Here I collect 8 crystals that contain aluminium and give their minimum optical phonon frequency, bulk modulus, volume per atom and density, each calculated with PET-OMAD-S using UPET.

<table>
<tr><th>crystal</th><th>structure</th><th>min. optical phonon at Γ (cm⁻¹)</th><th>bulk modulus (GPa)</th><th>volume per atom (Å³)</th><th>density (g/cm³)</th></tr>
<tr><td>Ta3Al2W3</td><td>R32</td><td>88.5</td><td>205.31</td><td>16.1</td><td>14.8</td></tr>
<tr><td>Al2GaIn3As6</td><td>P3m1</td><td>29.9</td><td>59.15</td><td>25.5</td><td>5.0</td></tr>
<tr><td>TiTaAl5W</td><td>P4/mmm</td><td>117.3</td><td>131.04</td><td>15.7</td><td>7.2</td></tr>
<tr><td>Zr6Al5Ga</td><td>C2/m</td><td>61.3</td><td>103.16</td><td>18.7</td><td>5.6</td></tr>
<tr><td>AlRu2W</td><td>Heusler</td><td>157.5</td><td>259.42</td><td>14.0</td><td>12.3</td></tr>
<tr><td>AlIn3Sb4</td><td>P-43m</td><td>41.4</td><td>41.91</td><td>33.1</td><td>5.4</td></tr>
<tr><td>Al6Sb2As3P</td><td>Cm</td><td>51.9</td><td>62.56</td><td>24.3</td><td>3.8</td></tr>
<tr><td>LuAl2InAs4</td><td>P4/mmm</td><td>-34.3</td><td>75.88</td><td>20.6</td><td>6.5</td></tr>
</table>

Crystals with a larger volume per atom mostly have a lower minimum optical phonon frequency. AlIn3Sb4 and LuAl2InAs4 go against this: with 33.1 Å³ against 20.6 Å³, AlIn3Sb4 has the larger volume per atom, while its minimum optical phonon frequency (41.4 cm⁻¹) is higher than that of LuAl2InAs4 (-34.3 cm⁻¹).

Where you see a negative phonon frequency in the table, read it as an imaginary frequency. It shows that the structure is not stable in this form.